### Computed lattice parameter a and lattice parameter b of crystals of space group Imma that contain oxygen

What you see in the table are the lattice parameter a and lattice parameter b of 6 crystals of space group Imma that contain oxygen, calculated with SevenNet-0+D3(BJ) using SevenNet.

```
crystal	a (Å)	b (Å)
ZnSnO2	5.46	5.513
MgAl2O4	5.67	5.740
LaYI2O2	5.70	5.706
LaInO3	5.82	8.425
MgGa2O4	5.85	5.945
MgIn2O4	6.27	6.405
```

The lattice parameter a is largest for MgIn2O4 (6.27 Å) and smallest for ZnSnO2 (5.46 Å). If you sort by lattice parameter b, the lattice parameter a tends to climb along with it. It is a tendency, not a strict rule. Not every pair fits. For MgAl2O4 the lattice parameter b is 5.740 Å and for LaYI2O2 it is 5.706 Å, so MgAl2O4 is ahead there. Its lattice parameter a, however, is smaller: 5.67 Å for MgAl2O4, 5.70 Å for LaYI2O2. Averaged over the 3 crystals that contain magnesium, the lattice parameter a is 5.93 Å. Over the remaining crystals it is 5.66 Å. Here is a nice series: MgAl2O4 5.67 Å, MgGa2O4 5.85 Å, MgIn2O4 6.27 Å. One element moves down its group, and the lattice parameter a grows with each step.